### Data on point defects in crystals that contain ruthenium: density of states near the Fermi level and change in volume per atom

Calculated with PBEsol in VASP, the density of states near the Fermi level and change in volume per atom of 8 point defects in crystals that contain ruthenium are set out below.

| crystal | crystal structure | defect | DOS within 0.4 eV of the Fermi level (states/eV per atom) | change in volume (%) |
|---|---|---|---|---|
| RuWO4 | Cmmm | 12.5% P | 0.36 | 9.7 |
| Co2NiRuSi8 | P4/mmm | Au-doped, cell of 24 atoms | 0.29 | 4.3 |
| TiRuO4 | Cmmm | 12.5% N | 0.32 | 2.5 |
| Al10Cu4Ru | R-3m | 10% Cd | 0.34 | 2.5 |
| Al4CuRu | I422 | Ag-doped, cell of 24 atoms | 0.44 | 1.0 |
| TaNbRu2 | P4/mmm | W-doped, cell of 32 atoms | 0.86 | −0.2 |
| ScZrNi3Ru3 | P-4m2 | 8.33% Fe | 1.05 | −0.5 |
| ZrRuAs | P-62m | Nb-doped, cell of 27 atoms | 0.53 | −0.7 |

Crystals with a higher density of states near the Fermi level tend to have a smaller change in volume per atom. One departure from the tendency involves RuWO4 with 12.5% P and TiRuO4 with 12.5% N. Although RuWO4 with 12.5% P has the higher density of states near the Fermi level of the two, at 0.36 states/eV per atom against 0.32 states/eV per atom, its change in volume per atom of 9.7 % is larger than the 2.5 % of TiRuO4 with 12.5% N. At 9.7 %, the change in volume per atom of RuWO4 with 12.5% P is the largest in the table. The change in volume per atom of Nb-doped ZrRuAs, at −0.7 %, is the smallest.